Mean nearest-neighbour distance, maximum zone-centre phonon frequency without LO shift and band gap in a set of crystals that contain niobium

For 6 crystals that contain niobium, the mean nearest-neighbour distance, maximum zone-centre phonon frequency without LO shift and band gap were obtained from PBE calculations carried out with VASP, and the results are collected in the following table. Unlike the other columns, the mean atomic mass is determined by the formula alone and was not calculated.

| crystal | mean nearest-neighbour distance (Å) | max. phonon at Γ, no LO shift (cm⁻¹) | mean atomic mass (u) | band gap (eV) |
|---|---|---|---|---|
| NbMo3 (Cu3Au type) | 2.866 | 240.7 | 95.2 | 0.0 |
| Nb3Ir (Pm-3n) | 2.656 | 290.4 | 117.7 | 0.0 |
| KNbAg2S4 (I-42m) | 2.478 | 401.4 | 59.5 | 0.9 |
| Ti2NbN3 (P-3m1) | 2.137 | 575.7 | 38.4 | 0.0 |
| YNbO4 (Cmmm) | 2.034 | 763.5 | 41.0 | 2.3 |
| NbPO5 (P4/nmm) | 1.603 | 1125.6 | 29.1 | 3.3 |

A larger band gap is usually accompanied by a smaller mean nearest-neighbour distance in this table. An exception is KNbAg2S4 compared with Ti2NbN3. Its band gap is larger: 0.9 eV versus 0.0 eV. Its mean nearest-neighbour distance is larger: 2.478 Å versus 2.137 Å.